Crystals that contain silver compared by bulk modulus, density of states near the Fermi level and elastic constant C11

Calculations with LDA in the unnamed plane-wave code give the bulk modulus, density of states near the Fermi level and elastic constant C11 of 6 crystals that contain silver, collected in the table below.

```
crystal            bulk modulus (GPa)  DOS within 0.2 eV of the Fermi level (states/eV per atom)  C11 (GPa)
LiAg7 (Fm-3m)                  119.99                                                       0.28      147.4
CdAg (P4/mmm)                  112.28                                                       0.25      137.6
ZnAg (P4/mmm)                  132.45                                                       0.23      134.7
Ag2GePbO4 (P-3m1)              108.15                                                       0.37      125.2
TlAg (P4/mmm)                   70.29                                                       0.34       74.6
LiAg (P4/mmm)                   58.98                                                       0.30       59.9
```

- Ag2GePbO4 tops the list for density of states near the Fermi level with 0.37 states/eV per atom, while ZnAg comes last with 0.23 states/eV per atom.
- Where the density of states near the Fermi level is higher, the bulk modulus is mostly lower.
- Ag2GePbO4 and LiAg go against this tendency. Ag2GePbO4 has the higher density of states near the Fermi level (0.37 states/eV per atom against 0.30 states/eV per atom), yet its bulk modulus is higher than that of LiAg: 108.15 GPa compared with 58.98 GPa.